8 point defects in crystals that contain gallium were calculated with r2SCAN in the unnamed code. The table gives their gap between filled and empty levels and maximum atomic spin moment.

```
crystal    crystal structure                                      defect  gap between filled and empty levels (eV)  max. spin moment of an atom (μB)
GaInCu2O4              P-3m1                  Pt-doped, cell of 32 atoms                                      0.08                              0.20
GaP                 wurtzite                                    6.25% Se                                      0.33                              0.30
NbGaO4                  C2/m                                    16.7% Zn                                      0.39                              0.25
MnGa2Se4                 I-4                                      10% Ge                                      0.54                              4.43
GaSb             zinc blende                  Zr-doped, cell of 32 atoms                                      0.00                              0.51
GaN              zinc blende                                     3.7% Cr                                      0.00                              2.44
Al3GaO6                   R3  Al vacancy (site 3 of 3), cell of 39 atoms                                      0.19                              0.52
GaCuO2                  R-3m                Ga vacancy, cell of 27 atoms                                      0.00                              0.34
```

Gap between filled and empty levels and maximum atomic spin moment look unrelated across these entries. MnGa2Se4 with 10% Ge has the largest maximum atomic spin moment in the table, 4.43 μB, and Pt-doped GaInCu2O4 the smallest, 0.20 μB. The 4 crystals that contain oxygen have a mean maximum atomic spin moment of 0.33 μB, the others one of 1.92 μB.